**Calculated density of states near the Fermi level, elastic constant C12 and volume per atom for crystals of two elements**

Listed below are 13 crystals of two elements together with their density of states near the Fermi level, elastic constant C12 and volume per atom, each obtained from a PBEsol calculation in SIESTA 5.4.2.

| crystal | structure | DOS within 0.2 eV of the Fermi level (states/eV per atom) | C12 (GPa) | volume per atom (Å³) |
|---|---|---|---|---|
| Ba2Mg | I4/mcm | 1.116 | 15.1 | 45.397 |
| YSb | rock salt | 0.147 | 17.6 | 28.678 |
| InPb | R-3m | 0.441 | 36.2 | 28.550 |
| ZnIn2 | fluorite | 0.348 | 40.3 | 23.053 |
| Al2In | CdI2 type | 0.425 | 49.3 | 19.576 |
| Cd3Ni | Cu3Au type | 0.433 | 93.5 | 17.306 |
| TaS | I4_1md | 0.466 | 168.1 | 14.983 |
| Li3Ge | Fm-3m | 0.321 | 28.4 | 14.899 |
| TiOs | CsCl type | 0.194 | 152.4 | 14.453 |
| NbZn3 | Cu3Au type | 0.336 | 104.6 | 14.430 |
| ZrC | rock salt | 0.154 | 104.7 | 12.768 |
| AlCu3 | Cu3Au type | 0.292 | 140.9 | 12.034 |
| CoO | rock salt | 1.934 | 150.9 | 9.113 |

The highest elastic constant C12 in the table belongs to TaS (168.1 GPa). The lowest elastic constant C12 belongs to Ba2Mg (15.1 GPa). Taken as a whole, the table suggests that a lower elastic constant C12 usually accompanies a larger volume per atom. An exception is TaS compared with ZrC: although the volume per atom of TaS is larger (14.983 Å³ against 12.768 Å³), its elastic constant C12 is higher (168.1 GPa against 104.7 GPa).